We begin with a table of 15 sheets that contain chlorine and their mean nearest-neighbour distance, band gap and ionisation energy. The values come from calculations with r2SCAN+D3(BJ), carried out in VASP.

| crystal | form | mean nearest-neighbour distance (Å) | band gap (eV) | ionisation energy (eV) |
|---|---|---|---|---|
| ScCl3 | 3 layers | 2.490 | 4.25 | 8.47 |
| ZrNCl | single layer | 2.338 | 2.21 | 6.92 |
| CuCl2 | single layer | 2.278 | 0.81 | 7.10 |
| AlCl3 | single layer | 2.319 | 6.35 | 8.28 |
| MgCl2 | 4 layers | 2.491 | 6.66 | 8.43 |
| BeCl2 | 2 layers | 2.252 | 6.55 | 7.98 |
| MgCd2Cl6 | single layer | 2.541 | 4.89 | 8.35 |
| CaMg2Cl6 | 2 layers | 2.517 | 6.03 | 8.47 |
| BiClO | single layer | 2.560 | 3.21 | 7.71 |
| AlClO | 3 layers | 2.001 | 6.85 | 8.22 |
| TiCl3 | single layer | 2.419 | 0.62 | 5.67 |
| VClO | 2 layers | 2.098 | 0.19 | 5.73 |
| ZnGeCl6 | 2 layers | 2.323 | 3.04 | 8.01 |
| CdCl2 | turned 180°, Cl over Cl | 2.643 | 4.51 | 8.35 |
| GaTeCl | single layer | 2.326 | 2.72 | 6.83 |

- A similar ionisation energy does not mean a similar band gap. BeCl2 (7.98 eV) and ZnGeCl6 (8.01 eV) show this, with band gaps of 6.55 eV and 3.04 eV.
- Crystals with a higher ionisation energy tend to have a larger band gap as well.
- An exception is ScCl3. Its ionisation energy (8.47 eV) is higher than that of AlClO (8.22 eV), while its band gap (4.25 eV) is smaller than that of AlClO (6.85 eV).
- A further exception is CdCl2 compared with BeCl2: its ionisation energy is higher (8.35 eV against 7.98 eV), yet its band gap is smaller (4.51 eV against 6.55 eV).
- The mean ionisation energy is 8.42 eV for the 3 crystals that contain magnesium, and 7.44 eV for those that do not.